# The maximum atomic spin moment, substitution energy, change in volume per atom and distance to the site's neighbours of lead-doped crystals that contain oxygen

In this section we turn to 9 lead-doped crystals that contain oxygen, whose maximum atomic spin moment, substitution energy, change in volume per atom and distance to the site's neighbours were calculated with PBEsol using VASP 6.6.1 and are set out in the table below.

```
crystal     crystal structure                                                                 defect  max. spin moment of an atom (μB)  substitution energy (eV)  change in volume (%)  mean distance to neighbours (Å)
LiAlO2                   R-3m  Pb-doped, −0.75% biaxial strain in the (0001) plane, cell of 28 atoms                              0.28                    10.184                 3.001                           2.1966
La2O3                   P-3m1                                             Pb-doped, cell of 45 atoms                              0.20                     6.861                -0.027                           2.5588
AlPO4                  C222_1                                             Pb-doped, cell of 24 atoms                              0.21                     6.465                 6.228                           2.2127
LiNbO3                    R-3                                             Pb-doped, cell of 40 atoms                              0.32                     4.080                 5.805                           2.4187
NaScO2                   R-3m   Pb-doped, +4.5% biaxial strain in the (0001) plane, cell of 28 atoms                              0.14                     3.949                 3.068                           2.5904
AlInO3                    R32                                             Pb-doped, cell of 40 atoms                              0.22                     2.757                 1.500                           2.3261
ScAlGaInO6                 R3                                             Pb-doped, cell of 40 atoms                              0.21                     2.442                 1.349                           2.3460
TiMnNi2O6                  R3                                             Pb-doped, cell of 40 atoms                              2.46                     1.526                 4.639                           2.3233
ScGaBi2O6                  R3                                             Pb-doped, cell of 40 atoms                              0.20                     1.255                -0.257                           2.4217
```

A tendency can be seen between the two properties, in that a larger maximum atomic spin moment usually comes with a smaller distance to the site's neighbours. The tendency does not hold everywhere. Compared with Pb-doped AlPO4, Pb-doped LiNbO3 has the larger maximum atomic spin moment (0.32 μB against 0.21 μB) but a distance to the site's neighbours that is larger, 2.4187 Å against 2.2127 Å. Of the crystals listed, Pb-doped TiMnNi2O6 has the largest maximum atomic spin moment, 2.46 μB, and Pb-doped NaScO2 the smallest, at 0.14 μB. The energies of the defects, all of them neutral, are stated for atoms exchanged with the pure elements.